# Crystals that contain hafnium: density, c-axis product of resistivity and mean free path and basal-plane Drude plasma energy

Calculations with r2SCAN in the unnamed code give the density, c-axis product of resistivity and mean free path and basal-plane Drude plasma energy of 6 crystals that contain hafnium, collected in the table below.

```
crystal            density (g/cm³)  c-axis product of resistivity and mean free path (×10⁻¹⁶ Ω m²)  basal-plane Drude plasma energy (eV)
HfRu2Si2 (I4/mmm)            9.463                                                           10.07                                 4.623
Hf2Ge (I4/mcm)              12.389                                                           11.22                                 2.867
Hf2TaC3 (I4/mmm)            13.277                                                           12.71                                 5.615
HfTi2N3 (I4/mmm)             8.466                                                           23.07                                 7.785
HfNiGe (P6_3mc)             11.064                                                           72.41                                 1.937
Hf2InC (R3m)                11.403                                                          178.21                                 4.779
```

Whatever connection there may be between basal-plane Drude plasma energy and density, it does not show up in these numbers. Hf2TaC3 tops the list for density with 13.277 g/cm³, while HfTi2N3 comes last with 8.466 g/cm³.